# Computed values for crystals that contain aluminium: effective electron mass and maximum zone-centre phonon frequency without LO shift

For 6 crystals that contain aluminium, we collect here the effective electron mass and maximum zone-centre phonon frequency without LO shift as calculated with HSE06 using the unnamed plane-wave code.

| crystal | structure | electron mass (mₑ) | max. phonon at Γ, no LO shift (cm⁻¹) |
|---|---|---|---|
| AlGaIn2S4 | I-42m | 0.2 | 458.93 |
| NaZn2AlTe4 | I-42m | 0.2 | 315.64 |
| Zn2AlAuTe4 | I-42m | 0.1 | 314.49 |
| AlAgS2 | P3m1 | 0.2 | 448.29 |
| YAlCO | P6_3mc | 0.5 | 802.53 |
| Al2GaSbAs2 | P3m1 | 0.1 | 374.24 |

Broadly, crystals with a higher maximum zone-centre phonon frequency without LO shift also tend to have a larger effective electron mass. Not every crystal follows this pattern. Compare Al2GaSbAs2 and NaZn2AlTe4, whose maximum zone-centre phonon frequency without LO shift values are 374.24 cm⁻¹ and 315.64 cm⁻¹, respectively. Although the maximum zone-centre phonon frequency without LO shift of Al2GaSbAs2 is higher, its effective electron mass (0.1 mₑ) is smaller than that of NaZn2AlTe4 (0.2 mₑ). Of all entries, YAlCO shows the highest maximum zone-centre phonon frequency without LO shift, 802.53 cm⁻¹, and Zn2AlAuTe4 the lowest, 314.49 cm⁻¹.